We ran CHGNet 0.3.0 calculations in the chgnet package for 12 crystals of space group R3 that contain oxygen and report their elastic constant C33 and shear modulus in the following table.

| crystal | C33 (GPa) | shear modulus (GPa) |
|---|---|---|
| Ti3WPb3O12 | 48.74 | 7.1 |
| AgSn2SbO6 | 101.93 | 24.9 |
| Fe3TeO6 | 113.50 | 25.9 |
| Sc2TiBiO6 | 149.22 | 34.4 |
| NaTiAgWO6 | 156.63 | 35.6 |
| ScMn2BiO6 | 129.01 | 36.6 |
| VIr3O6 | 162.60 | 39.1 |
| InFe2BiO6 | 116.29 | 42.5 |
| Ti2FeNiO6 | 161.16 | 44.3 |
| Hf2FeNiO6 | 147.73 | 46.4 |
| InNi2AsO6 | 185.77 | 49.2 |
| ScFe3O6 | 183.76 | 51.0 |

In most cases, the crystal with the higher shear modulus also has the higher elastic constant C33. An example that does not fit is InFe2BiO6, whose shear modulus (42.5 GPa) is higher than that of Sc2TiBiO6 (34.4 GPa), although its elastic constant C33 (116.29 GPa) is lower than that of Sc2TiBiO6 (149.22 GPa).

Hf2FeNiO6 and VIr3O6 are another exception. Hf2FeNiO6 has the higher shear modulus (46.4 GPa against 39.1 GPa), yet its elastic constant C33 is lower than that of VIr3O6 (147.73 GPa against 162.60 GPa). The highest shear modulus belongs to ScFe3O6, at 51.0 GPa. The lowest belongs to Ti3WPb3O12, at 7.1 GPa.